**Calculated mean nearest-neighbour distance, elastic constant C33 and elastic constant C11 of crystals of space group P3m1**

Listed below are 9 crystals of space group P3m1 together with their mean nearest-neighbour distance, elastic constant C33 and elastic constant C11. All values were calculated with PBEsol using VASP.

\begin{tabular}{lrrr}
\hline
crystal & mean nearest-neighbour distance (Å) & C33 (GPa) & C11 (GPa) \\
\hline
BaSrCdAs2 & 2.98 & 52.1 & 72.11 \\
CdSnPbSe3 & 2.92 & 80.5 & 91.70 \\
Cd3HgTeSe3 & 2.67 & 77.2 & 68.17 \\
Zn3CdTe2Se2 & 2.54 & 102.1 & 77.47 \\
ZnPbAsP & 2.48 & 113.5 & 101.85 \\
Zn2Cd2TeS3 & 2.44 & 115.7 & 81.25 \\
BeCd2Se3 & 2.43 & 117.3 & 75.98 \\
Si11Sn & 2.38 & 195.5 & 156.28 \\
NbVBC & 1.97 & 472.9 & 438.90 \\
\hline
\end{tabular}

A tendency can be seen for the elastic constant C11 to be higher in crystals whose elastic constant C33 is higher. An exception is found for BeCd2Se3 and CdSnPbSe3: the elastic constant C33 of BeCd2Se3 is higher (117.3 GPa against 80.5 GPa), yet its elastic constant C11 is lower (75.98 GPa against 91.70 GPa).